Table of Poisson's ratio and band gap for crystals that contain arsenic

This table collects calculated Poisson's ratio and band gap for 12 crystals that contain arsenic. The method throughout is PBEsol, and the program is VASP.

| crystal | structure | Poisson's ratio | band gap (eV) |
|---|---|---|---|
| AlGaIn2As3P | Cm | 0.277 | 0.5 |
| AlGaIn2Sb3As | Amm2 | 0.283 | 0.0 |
| K2PdAs2 | Cmcm | 0.272 | 0.5 |
| Ba2AsCl | R-3m | 0.260 | 1.0 |
| Mg3AsP | P-3m1 | 0.302 | 1.0 |
| Al4Bi3As | P-4m2 | 0.283 | 0.0 |
| B4AsPN2 | P-42m | 0.157 | 0.0 |
| AlIn2AsN2 | I-4m2 | 0.379 | 0.0 |
| Ga3InSbAs3 | Cm | 0.265 | 0.0 |
| Mg6AsP2Br3 | R32 | 0.366 | 0.7 |
| Be2GeSnAs4 | I-4 | 0.228 | 0.6 |
| Al6Sb2AsP3 | C2 | 0.277 | 0.9 |

Knowing the Poisson's ratio of a crystal here tells one little about its band gap. Among these crystals the Poisson's ratio is highest for AlIn2AsN2 and lowest for B4AsPN2, with values of 0.379 and 0.157. Although the Poisson's ratio of Ba2AsCl (0.260) is close to that of Ga3InSbAs3 (0.265), their band gaps are well apart, at 1.0 eV and 0.0 eV. Band gaps calculated with PBEsol are usually smaller than measured ones.